For 6 point defects in crystals that contain oxygen, the table gives gap between filled and empty levels, outward shift of the neighbours, maximum shift of a host atom and maximum atomic spin moment as calculated with r2SCAN in VASP 6.6.1.

| crystal | crystal structure | defect | gap between filled and empty levels (eV) | mean outward shift of neighbours (Å) | max. shift of a host atom (Å) | max. spin moment of an atom (μB) |
|---|---|---|---|---|---|---|
| NiP2O6 | C2/c | Ni vacancy (site 2 of 2), cell of 35 atoms | 0.21 | 0.24 | 0.56 | 1.922 |
| Ga2O3 | Ia-3 | Ga vacancy (site 1 of 2), cell of 39 atoms | 0.46 | 0.13 | 0.20 | 0.602 |
| YNbO4 | C2/c | Y-on-Nb antisite, cell of 24 atoms | 0.71 | 0.28 | 0.35 | 0.514 |
| Mg2ZnCdO4 | Pm | Mg vacancy (site 2 of 2), cell of 31 atoms | 0.00 | 0.19 | 0.46 | 0.417 |
| MgZn2O3 | R3 | Mg vacancy (site 2 of 2), cell of 23 atoms | 0.00 | 0.24 | 0.29 | 0.325 |
| Ba2CdWO6 | Fm-3m | Ba vacancy, cell of 29 atoms | 0.00 | 0.08 | 0.13 | 0.289 |

The maximum atomic spin moment and the gap between filled and empty levels tend to rise together: a crystal whose maximum atomic spin moment is larger usually has a larger gap between filled and empty levels. Against the trend, the gap between filled and empty levels of the Ni vacancy in NiP2O6 (0.21 eV) is smaller than that of the Y-on-Nb antisite in YNbO4 (0.71 eV), even though the maximum atomic spin moment of the Ni vacancy in NiP2O6 is larger, 1.922 μB against 0.514 μB.